## Computed longitudinal speed of sound and band gap for crystals that contain sulfur

The longitudinal speed of sound and band gap of the 8 crystals that contain sulfur in the following table are calculated values, obtained with PBE as implemented in VASP 6.6.1.

```
crystal,longitudinal speed of sound (km/s),band gap (eV)
CaS (rock salt),6.553,2.4
Li8SeS3 (Pm-3m),6.363,3.1
ZnAlInS4 (R3m),5.410,1.3
Ge4TeS3 (Pm-3m),4.949,0.0
LuS (rock salt),4.264,0.0
Ba2SeS3 (P1),3.573,1.2
Pb4TeS3 (Pm-3m),3.365,0.2
HgS (rock salt),3.139,0.0
```

- The longitudinal speed of sound and the band gap tend to rise together: where the longitudinal speed of sound is higher, the band gap is mostly larger too.
- Ge4TeS3 and Ba2SeS3 go against this: Ge4TeS3 has the higher longitudinal speed of sound of the two (4.949 km/s against 3.573 km/s), yet its band gap is smaller (0.0 eV against 1.2 eV).
- Another case of this kind is found in LuS and Pb4TeS3. At 4.264 km/s, the longitudinal speed of sound of LuS is higher than the 3.365 km/s of Pb4TeS3, but the band gap of LuS, 0.0 eV, is smaller than the 0.2 eV of Pb4TeS3.

Band gaps calculated with PBE are usually smaller than measured ones.